Listed below are 16 crystals of space group R-3m. For each, the shear modulus, density and minimum optical phonon frequency were obtained by calculation with PBEsol in Quantum ESPRESSO.

```
crystal   shear modulus (GPa)  density (g/cm³)  min. optical phonon at Γ (cm⁻¹)
Cs2ClF                      8             4.07                               47
KLaTe2                     16             4.79                               88
Ba2PCl                     17             4.15                               75
Li4PCl                     18             1.47                               51
LaAgF4                     19             5.57                               44
CaPbF4                     28             5.90                               86
Sr2BrN                     30             4.70                               80
ZnCN2                      32             4.18                              178
KLaO2                      38             4.79                               89
Sc4C3                      41             3.27                              101
KYO2                       54             4.24                              108
ZrGeO4                     64             6.29                              107
NiCu                       85             9.45                              139
Y2ScAlN4                  115             5.29                              104
SrHfN2                    122             8.70                              102
Al4InN5                   178             5.32                              118
```

The shear modulus and the minimum optical phonon frequency tend to rise together across the table. The tendency does not hold for SrHfN2 and ZnCN2. With a shear modulus of 122 GPa, SrHfN2 exceeds ZnCN2 (32 GPa), but the minimum optical phonon frequency of SrHfN2, 102 cm⁻¹, is lower than that of ZnCN2, 178 cm⁻¹.